This table lists the mean nearest-neighbour distance and density of 14 crystals of space group P4/mmm, calculated with LDA in VASP. The column of mean atomic mass is computed from composition, not from the calculations.

```
crystal    mean atomic mass (u)  mean nearest-neighbour distance (Å)  density (g/cm³)
FePt3                    160.27                                 2.70             19.0
RhIr                     147.56                                 2.68             18.0
TaNbRu6                  110.03                                 2.71             13.0
HfZn2Ge                   95.47                                 2.74             10.3
Sn2SeS                    87.11                                 2.90              5.9
Zn3Pd2                    81.80                                 2.60             10.1
Cu3Pd2                    80.70                                 2.51             10.9
Fe2Ni9Pt                  69.58                                 2.43             10.9
ZrAl                      59.10                                 2.95              5.3
TiTaAl6                   48.84                                 2.68              5.3
SrHfFe2O6                 47.38                                 1.97              8.0
NiPdSi4                   46.24                                 2.37              5.4
BaNaZr2O6                 43.88                                 2.23              5.2
MoTe2O9                   41.26                                 1.88              5.1
```

In general, a larger mean nearest-neighbour distance is accompanied by a higher mean atomic mass, with some exceptions. ZrAl and RhIr run against the tendency: with a mean nearest-neighbour distance of 2.95 Å against 2.68 Å, ZrAl has the larger mean nearest-neighbour distance, whereas its mean atomic mass, 59.10 u against 147.56 u, is lower. Values of the mean nearest-neighbour distance lie between 1.88 Å, for MoTe2O9, and 2.95 Å, for ZrAl. FePt3 and TiTaAl6 differ little in the mean nearest-neighbour distance, at 2.70 Å and 2.68 Å, but their mean atomic mass, 160.27 u and 48.84 u, is distinctly different.

Volumes obtained with LDA tend to be slightly smaller than measured ones, which makes the densities slightly too high.